### Density of states near the Fermi level, work function and surface energy of films that contain carbon

This table holds calculated density of states near the Fermi level, work function and surface energy for 10 films that contain carbon. The method was PBE, run in Quantum ESPRESSO 7.5.

| crystal | crystal structure | film | DOS within 0.2 eV of the Fermi level (states/eV per atom) | work function (eV) | surface energy (J/m²) |
|---|---|---|---|---|---|
| ZrTa2C3(010) | Pmmn | 9.1 Å | 0.2 | 3.44 | 1.406 |
| WSi3C4(11-20) | P3m1 | 7.8 Å | 0.3 | 4.79 | 2.296 |
| BaHfCCl(11-20) | R3m | 5.4 Å | 0.4 | 2.00 | 0.518 |
| Ta3CN2(010) | Ama2 | 13.6 Å | 0.4 | 4.62 | 3.374 |
| Ti6CN5(001) | Cmmm | 12.8 Å | 0.4 | 2.97 | 1.141 |
| Ta2NbC3(001) | Immm | 14.3 Å | 0.4 | 4.11 | 3.341 |
| ZrHf2CN2(010) | Imm2 | 4.6 Å | 0.5 | 2.60 | 1.643 |
| TiVC2(11-20) | R-3m | 6.0 Å | 0.5 | 4.03 | 3.225 |
| TiMoC2(10-10) | R-3m | 4.4 Å | 0.5 | 4.35 | 3.333 |
| ZrTa5C6(100) | C2/m | 4.8 Å | 0.7 | 4.17 | 3.638 |

The highest surface energy belongs to ZrTa5C6(100), with 3.638 J/m². The lowest surface energy belongs to BaHfCCl(11-20), with 0.518 J/m². On the whole, a crystal with a higher surface energy also has a larger work function. This is a tendency, not a law. Compare Ta2NbC3(001) and WSi3C4(11-20). Ta2NbC3(001) has the higher surface energy, 3.341 J/m² against 2.296 J/m². But its work function, 4.11 eV, is smaller than the 4.79 eV of WSi3C4(11-20).